Below are calculated work function, surface energy and density of states near the Fermi level for 16 films with (100) faces that contain nitrogen. The calculations used PBEsol and ran in Quantum ESPRESSO 7.5.

```
crystal,crystal structure,film,work function (eV),surface energy (J/m²),DOS within 0.2 eV of the Fermi level (states/eV per atom)
Ta3WN4(100),Imm2,5.8 Å,4.48,3.03,0.53
TaVN2(100),Imm2,8.5 Å,4.33,3.46,0.66
TiRuMo2N2(100),Imm2,8.3 Å,4.09,1.98,0.58
ZrTaN(100),P4/nmm,4.6 Å,4.07,2.31,0.87
Nb3CN2(100),C2/m,4.7 Å,4.06,3.17,0.53
HfTiN(100),Cmmm,3.5 Å,3.85,2.29,0.77
Ti2CN(100),Pmmn,9.0 Å,3.71,3.55,0.43
Hf5NbN6(100),C2/m,9.5 Å,3.67,2.98,0.50
Ti2V2CN(100),C2/m,6.8 Å,3.62,2.72,0.82
Zr2N(100),rutile,8.1 Å,3.34,2.58,1.05
ZrTi5N6(100),C2/m,12.8 Å,3.06,1.74,0.42
Ti5VN6(100),C2/m,12.6 Å,3.06,1.31,0.45
CaN2(100),I4/mmm,5.3 Å,2.62,0.67,0.61
Zr5C2N3(100),C2/m,10.9 Å,2.61,2.12,0.29
ZrHf5N6(100),C2/m,20.3 Å,2.40,1.69,0.31
ZrHfTi2N4(100),I4/mmm,8.8 Å,2.37,1.54,0.48
```

- In most cases, the crystal with the larger work function also has the higher surface energy.
- Not every crystal fits. TiRuMo2N2(100) has a larger work function than Hf5NbN6(100), 4.09 eV against 3.67 eV. Yet its surface energy is lower, 1.98 J/m² against 2.98 J/m².
- By work function, CaN2(100) and Zr5C2N3(100) are almost twins, at 2.62 eV and 2.61 eV. By surface energy they are not. It is 0.67 J/m² for CaN2(100) and 2.12 J/m² for Zr5C2N3(100).
- The 4 crystals that contain carbon have a mean surface energy of 2.89 J/m². The others average 2.13 J/m².
- The surface energy ranges from 0.67 J/m² for CaN2(100) up to 3.55 J/m² for Ti2CN(100).